# Computed minimum direct gap and effective electron mass, crystals that contain tin

For 10 crystals that contain tin, minimum direct gap and effective electron mass were calculated with r2SCAN, using GPAW 26.7.0. The results are collected below.

```
crystal     structure  minimum direct gap (eV)  electron mass (mₑ)
BaSnF6            R-3                     6.47               0.624
Si3SnO8          P3m1                     3.96               0.796
SnSiO4          F-43m                     3.87               0.506
HfSnO4           Pnc2                     3.79               0.450
MgSnO3           Pnma                     3.04               0.313
SnSiO4           P321                     3.03               0.530
Li2ZnSnS4         I-4                     2.71               0.401
Na4SnO3            Cc                     2.29               1.348
SnBN2Cl         I-4m2                     1.86               0.269
HfSnTe2Se2         C2                     0.72               0.543
```

No crystal in the table exceeds the minimum direct gap of BaSnF6, 6.47 eV, and none falls below that of HfSnTe2Se2, 0.72 eV. Minimum direct gap and effective electron mass do not appear to be linked in any clear way here.